This table collects calculated minimum direct gap, shear modulus, elastic constant C44 and elastic constant C12 for 8 crystals of the ReO3 type, obtained with PBEsol as implemented in VASP.

| crystal | minimum direct gap (eV) | shear modulus (GPa) | C44 (GPa) | C12 (GPa) |
|---|---|---|---|---|
| YH3 | 2.6 | 14 | 3 | 4 |
| YBr3 | 3.5 | 15 | 7 | 6 |
| YCl3 | 4.4 | 17 | 7 | 6 |
| YF3 | 7.8 | 30 | 10 | 12 |
| BiF3 | 3.0 | 24 | 6 | 13 |
| ScF3 | 6.7 | 43 | 18 | 19 |
| AlF3 | 8.4 | 80 | 54 | 39 |
| Au3N | 0.9 | 24 | 10 | 76 |

- Among these crystals, the largest minimum direct gap belongs to AlF3, at 8.4 eV, and the smallest to Au3N, at 0.9 eV.
- On the whole, the minimum direct gap follows the shear modulus, with a higher shear modulus usually accompanied by a larger minimum direct gap.
- For Au3N and YBr3, the tendency is reversed. Although Au3N has the higher shear modulus (24 GPa against 15 GPa), its minimum direct gap of 0.9 eV is smaller than that of YBr3, 3.5 eV.
- For YF3 7.8 eV, YCl3 4.4 eV, YBr3 3.5 eV, which differ only in one element taken down a group, the minimum direct gap drops at each step.
- A mean minimum direct gap of 6.5 eV holds for the 4 crystals that contain fluorine, against 2.9 eV for all others.